**Density, Young's modulus and bulk modulus: calculated values for crystals of two elements**

For 12 crystals of two elements, the density, Young's modulus and bulk modulus were calculated with revPBE+D3(BJ) in GPAW. The results are listed in the table below.

| crystal | structure | density (g/cm³) | Young's modulus (GPa) | bulk modulus (GPa) |
|---|---|---|---|---|
| BP | wurtzite | 3.1 | 389.2 | 175.57 |
| GaP | wurtzite | 4.1 | 124.9 | 88.62 |
| AlP | wurtzite | 2.4 | 115.2 | 91.68 |
| ZnO | zinc blende | 5.6 | 97.8 | 133.58 |
| InAs | rock salt | 7.1 | 84.1 | 73.92 |
| ZnS | zinc blende | 4.2 | 83.7 | 78.51 |
| InP | wurtzite | 4.8 | 79.3 | 67.01 |
| AlH3 | Fd-3m | 1.1 | 75.1 | 33.84 |
| ZnSe | zinc blende | 5.4 | 70.5 | 65.78 |
| GaH3 | Fd-3m | 2.4 | 66.7 | 31.47 |
| ZnTe | zinc blende | 5.8 | 59.3 | 51.59 |
| LaHg | CsCl type | 9.8 | 47.0 | 54.18 |

Of the crystals listed, BP has the highest Young's modulus, 389.2 GPa, and LaHg has the lowest, 47.0 GPa. Sorted by Young's modulus, the crystals fall roughly into the same order by bulk modulus. A higher Young's modulus usually comes with a higher bulk modulus. GaP and ZnO run against this tendency. Although the Young's modulus of GaP is higher, 124.9 GPa as against 97.8 GPa, its bulk modulus (88.62 GPa) is lower than that of ZnO (133.58 GPa). The Young's modulus decreases at each step of the series ZnO 97.8 GPa, ZnS 83.7 GPa, ZnSe 70.5 GPa, ZnTe 59.3 GPa, in which only one element changes, moving down a group of the periodic table. The 4 crystals that contain phosphorus have a mean Young's modulus of 177.2 GPa. For the others the mean is 73.0 GPa.